The table below lists lattice parameter a, elastic constant C33 and longitudinal speed of sound for 8 crystals of space group P3_121, all calculated at the PBEsol level with VASP.

```json
[
  {"crystal": "BeCl2", "a (Å)": 5.714, "C33 (GPa)": 67.27, "longitudinal speed of sound (km/s)": 4.36},
  {"crystal": "B2S3", "a (Å)": 5.415, "C33 (GPa)": 43.81, "longitudinal speed of sound (km/s)": 5.22},
  {"crystal": "InPO4", "a (Å)": 4.981, "C33 (GPa)": 63.00, "longitudinal speed of sound (km/s)": 2.80},
  {"crystal": "SiO2", "a (Å)": 4.958, "C33 (GPa)": 88.87, "longitudinal speed of sound (km/s)": 5.66},
  {"crystal": "BeF2", "a (Å)": 4.744, "C33 (GPa)": 51.69, "longitudinal speed of sound (km/s)": 4.49},
  {"crystal": "Te", "a (Å)": 4.314, "C33 (GPa)": 88.38, "longitudinal speed of sound (km/s)": 3.20},
  {"crystal": "BeH2", "a (Å)": 4.093, "C33 (GPa)": 89.46, "longitudinal speed of sound (km/s)": 8.78},
  {"crystal": "Se", "a (Å)": 4.027, "C33 (GPa)": 103.41, "longitudinal speed of sound (km/s)": 3.18}
]
```

Here, longitudinal speed of sound seems unrelated to elastic constant C33. The highest longitudinal speed of sound in the table belongs to BeH2, at 8.78 km/s, and the lowest to InPO4, at 2.80 km/s.